Here are 10 point defects in crystals that contain aluminium with their maximum shift of a host atom, defect formation energy and outward shift of the neighbours. Every value was computed with PET-OMAD-S, and the runs were done in UPET.

\begin{tabular}{lrrrrr}
\hline
crystal & crystal structure & defect & max. shift of a host atom (Å) & defect formation energy (eV) & mean outward shift of neighbours (Å) \\
\hline
GaAlAs2 & P-4m2 & Al-on-Ga antisite, cell of 64 atoms & 0.0 & -0.2 & 0.001 \\
AlGeAsSe & P4/mmm & As-on-Ge antisite, cell of 32 atoms & 0.0 & 0.5 & -0.007 \\
Al & fcc & Al vacancy, cell of 26 atoms & 0.0 & 0.7 & -0.027 \\
Al3Pt2 & P-3m1 & Pt vacancy, cell of 44 atoms & 0.1 & 3.2 & -0.026 \\
InAlSb2 & P-4m2 & In-on-Al antisite, cell of 32 atoms & 0.1 & 0.1 & 0.119 \\
Al2In3Sb4As & Cm & Al-on-In antisite (site 3 of 3), cell of 30 atoms & 0.1 & -0.1 & -0.123 \\
Al4CuPt & I422 & Cu-on-Al antisite, cell of 24 atoms & 0.2 & 0.6 & -0.027 \\
Al4Ga3P7 & R3m & Ga vacancy (site 2 of 3), cell of 41 atoms & 0.2 & 4.4 & -0.156 \\
GaAl3As4 & Cm & Ga vacancy, cell of 31 atoms & 0.3 & 3.5 & -0.265 \\
Al3Ga3PN5 & P3m1 & Ga vacancy (site 1 of 3), cell of 35 atoms & 0.5 & 4.7 & 0.417 \\
\hline
\end{tabular}

At the top of the range, the defect formation energy of the Ga vacancy in Al3Ga3PN5 is highest, at 4.7 eV. At the bottom sits the Al-on-Ga antisite in GaAlAs2, with -0.2 eV. There is a general tendency for a higher defect formation energy to come with a larger maximum shift of a host atom, with some exceptions. An exception to this trend shows up with the In-on-Al antisite in InAlSb2 and the Al vacancy in Al. Although the In-on-Al antisite in InAlSb2 has the larger maximum shift of a host atom of the two (0.1 Å against 0.0 Å), its defect formation energy is lower, at 0.1 eV against 0.7 eV. The Al-on-In antisite in Al2In3Sb4As and the As-on-Ge antisite in AlGeAsSe break the pattern as well: the Al-on-In antisite in Al2In3Sb4As has the larger maximum shift of a host atom (0.1 Å against 0.0 Å), yet its defect formation energy is lower than that of the As-on-Ge antisite in AlGeAsSe (-0.1 eV against 0.5 eV). Averaged over the 4 crystals that contain gallium, the defect formation energy is 3.1 eV. For the others it is 0.8 eV. We consider neutral defects only, with energies given for atoms exchanged with the pure elements.